The change in volume per atom, density of states near the Fermi level and distance to the site's neighbours of 11 tin-doped crystals appear in the table that follows. They come from calculations with PBEsol, carried out in the unnamed plane-wave code.

| crystal | crystal structure | defect | change in volume (%) | DOS within 0.4 eV of the Fermi level (states/eV per atom) | mean distance to neighbours (Å) |
|---|---|---|---|---|---|
| TiFe4Si3 | P4/mmm | Sn-doped, cell of 32 atoms | 2.7 | 0.4 | 2.4680 |
| Ta2NbWMo2 | Cmm2 | Sn-doped, cell of 24 atoms | 0.8 | 0.7 | 2.8118 |
| FeSi | CsCl type | Sn-doped, cell of 32 atoms | 3.0 | 0.5 | 2.4689 |
| Co2NiS4 | spinel | Sn-doped, cell of 28 atoms | 4.9 | 0.6 | 2.4927 |
| TaV2 | cubic Laves | Sn-doped, cell of 24 atoms | 0.6 | 1.1 | 2.9958 |
| WMo3N4 | Cm | Sn-doped, cell of 32 atoms | 1.9 | 0.4 | 2.3161 |
| Sc5Ge3 | P6_3/mcm | Sn-doped, cell of 32 atoms | 1.3 | 0.7 | 3.0241 |
| MnCuSb | half-Heusler | Sn-doped, cell of 24 atoms | -0.2 | 0.5 | 2.5924 |
| Ga3AlAs4 | Pm-3m | Sn-doped, cell of 32 atoms | 1.9 | 0.5 | 2.7826 |
| La6MgAl | P4/mmm | Sn-doped, cell of 32 atoms | -0.5 | 1.2 | 3.4827 |
| TiAl3 | Cu3Au type | Sn-doped, cell of 32 atoms | 1.5 | 0.6 | 2.8618 |

The distance to the site's neighbours is largest for Sn-doped La6MgAl (3.4827 Å) and smallest for Sn-doped WMo3N4 (2.3161 Å). As a general tendency, where the distance to the site's neighbours is larger, the density of states near the Fermi level is higher too. Compare Sn-doped Ga3AlAs4 with Sn-doped Co2NiS4: Sn-doped Ga3AlAs4 has the larger distance to the site's neighbours, 2.7826 Å as against 2.4927 Å, and yet its density of states near the Fermi level (0.5 states/eV per atom) is lower than that of Sn-doped Co2NiS4 (0.6 states/eV per atom). Averaged over the 3 crystals that contain aluminium, the distance to the site's neighbours comes to 3.0424 Å, compared with 2.6462 Å for the rest.